# Calculated values for crystals of four elements: minimum optical phonon frequency, shear modulus and maximum zone-centre phonon frequency without LO shift

The table that follows gives calculated values of minimum optical phonon frequency, shear modulus and maximum zone-centre phonon frequency without LO shift for 8 crystals of four elements. All calculations were run in LAMMPS with MEAM.

\begin{tabular}{lrrrr}
\hline
crystal & structure & min. optical phonon at Γ (cm⁻¹) & shear modulus (GPa) & max. phonon at Γ, no LO shift (cm⁻¹) \\
\hline
MnFe2Co4Ni5 & Pmm2 & 97.5 & 84 & 296 \\
CrFe2Co2Ni7 & P-4m2 & 97.8 & 82 & 299 \\
CrFe2CoNi8 & P4/mmm & 101.7 & 84 & 300 \\
MnFe2Co2Ni7 & P-4m2 & 101.2 & 85 & 300 \\
MnFe2Co2Ni7 & Amm2 & 113.0 & 85 & 301 \\
MnFe2Co2Ni7 & Pmmm & 101.1 & 85 & 301 \\
MnFe2CoNi8 & Pmm2 & 101.8 & 86 & 305 \\
MnFe2CoNi8 & C2/m & 131.8 & 84 & 307 \\
\hline
\end{tabular}

The minimum optical phonon frequency ranges from 97.5 cm⁻¹ for MnFe2Co4Ni5 to 131.8 cm⁻¹ for MnFe2CoNi8 (C2/m). A higher minimum optical phonon frequency generally goes along with a higher maximum zone-centre phonon frequency without LO shift in this table. A comparison of CrFe2CoNi8 with MnFe2Co2Ni7 (Pmmm) runs the other way. With 101.7 cm⁻¹ against 101.1 cm⁻¹, the minimum optical phonon frequency of CrFe2CoNi8 is higher, while its maximum zone-centre phonon frequency without LO shift, 300 cm⁻¹ against 301 cm⁻¹, is lower. It should be kept in mind that calculations like these cannot tell whether all of the crystals can be made. Several exist only on paper.